Calculated band gap and effective hole mass of crystals that contain chlorine

Here you find 11 crystals that contain chlorine with their band gap and effective hole mass, each calculated with r2SCAN in the unnamed plane-wave code. Whether all of these crystals can be made is a question these calculations do not answer. Some exist only on paper.

| crystal | structure | band gap (eV) | hole mass (mₑ) |
|---|---|---|---|
| K4IBr2Cl | I4/mmm | 4.594 | 0.911 |
| Ag4BrCl3 | P-43m | 1.614 | 0.849 |
| CuAgCl2 | P3m1 | 0.618 | 1.180 |
| CsKSn4Cl10 | I422 | 3.308 | 1.730 |
| Cs2Pb2Br3Cl3 | Pmm2 | 2.228 | 0.196 |
| Cs2Pb2Br3Cl3 | P-4m2 | 2.222 | 0.195 |
| Ag2ClF | P4/mmm | 0.709 | 0.641 |
| In2ICl | P4/mmm | 1.038 | 0.235 |
| Ag4Br3Cl | P-43m | 1.557 | 0.708 |
| Au2BrCl | I4_1md | 2.276 | 0.530 |
| Rb2Pb2IBr2Cl3 | Pmm2 | 2.048 | 0.226 |

CsKSn4Cl10 has the largest effective hole mass in the table, 1.730 mₑ, and Cs2Pb2Br3Cl3 (P-4m2) has the smallest, 0.195 mₑ. This set of crystals shows no clear link between effective hole mass and band gap.